The following table collects the calculated minimum direct gaps of 8 crystals of space group P2/m that contain oxygen. The calculations were carried out in GPAW 26.7.0 at the HSE06@PBE level. Before these calculations, the structures were relaxed with PBE+D3(BJ). No calculation enters the mean atomic mass, which is given by the formula of each crystal.

<table>
<tr><th>crystal</th><th>minimum direct gap (eV)</th><th>mean atomic mass (u)</th></tr>
<tr><td>AgAsH4O4</td><td>3.09</td><td>25.1</td></tr>
<tr><td>LiGaH4O4</td><td>5.24</td><td>14.5</td></tr>
<tr><td>GaAgH4O4</td><td>2.78</td><td>24.6</td></tr>
<tr><td>YAgH4O4</td><td>3.45</td><td>26.5</td></tr>
<tr><td>CaCdH4O4</td><td>4.37</td><td>22.1</td></tr>
<tr><td>AgSbH4O4</td><td>2.83</td><td>29.8</td></tr>
<tr><td>MgZnH4O4</td><td>5.19</td><td>15.8</td></tr>
<tr><td>InAgH4O4</td><td>2.11</td><td>29.1</td></tr>
</table>

- Of all crystals listed, LiGaH4O4 has the largest minimum direct gap (5.24 eV) and InAgH4O4 the smallest (2.11 eV).
- The minimum direct gap and the mean atomic mass tend to move in opposite directions across the table.
- Of YAgH4O4 and GaAgH4O4, it is YAgH4O4 that has the larger minimum direct gap (3.45 eV, against 2.78 eV for GaAgH4O4). Its mean atomic mass, however, is higher: 26.5 u against 24.6 u.
- The mean minimum direct gap is 2.85 eV over the 5 crystals that contain silver and 4.93 eV over the remaining ones.